The table below collects the maximum zone-centre phonon frequency without LO shift and effective hole mass for 18 crystals of space group Pmm2, computed with r2SCAN in the unnamed code.

| crystal | max. phonon at Γ, no LO shift (cm⁻¹) | hole mass (mₑ) |
|---|---|---|
| Ga6Sb5P | 337.94 | 0.1 |
| AlGa2InSb4 | 324.63 | 0.1 |
| AlGaSbP | 396.55 | 0.2 |
| Si7Ge | 510.02 | 0.2 |
| MgZn5Te6 | 270.35 | 0.3 |
| MgZn5Se6 | 304.98 | 0.3 |
| ZnCdSeS | 269.28 | 0.3 |
| Al3BAsP3 | 629.95 | 0.3 |
| Zn3CdO4 | 542.29 | 0.4 |
| Al5InAs6 | 383.47 | 0.4 |
| BeCdSeS | 510.03 | 0.4 |
| MgZn5S6 | 375.89 | 0.5 |
| Al5InP6 | 459.91 | 0.5 |
| TiSnPb2O6 | 722.49 | 0.6 |
| SrTiSnPbO6 | 784.92 | 0.7 |
| ZrSn2Pb3O9 | 726.24 | 0.8 |
| Sr2TaBiO6 | 787.38 | 1.2 |
| Ca2TiSnO6 | 816.18 | 1.5 |

Most of the time, the crystal with the larger effective hole mass is also the one with the higher maximum zone-centre phonon frequency without LO shift. Not every pair fits. With 0.5 mₑ, MgZn5S6 has a larger effective hole mass than Al3BAsP3 (0.3 mₑ), and still its maximum zone-centre phonon frequency without LO shift of 375.89 cm⁻¹ is lower than that of Al3BAsP3, 629.95 cm⁻¹.

A further pair goes against the trend. Comparing ZnCdSeS with Ga6Sb5P, the effective hole mass is 0.3 mₑ against 0.1 mₑ, so ZnCdSeS has the larger effective hole mass, while its maximum zone-centre phonon frequency without LO shift comes out lower: 269.28 cm⁻¹ against 337.94 cm⁻¹. Here is a group trend. Moving one element down its column of the periodic table, the maximum zone-centre phonon frequency without LO shift drops each time: MgZn5S6 375.89 cm⁻¹, MgZn5Se6 304.98 cm⁻¹, MgZn5Te6 270.35 cm⁻¹. Nothing in the table has a maximum zone-centre phonon frequency without LO shift above that of Ca2TiSnO6, 816.18 cm⁻¹, or below that of ZnCdSeS, 269.28 cm⁻¹. Averaging the maximum zone-centre phonon frequency without LO shift over the 6 crystals that contain oxygen gives 729.92 cm⁻¹. Over the others it gives 397.75 cm⁻¹.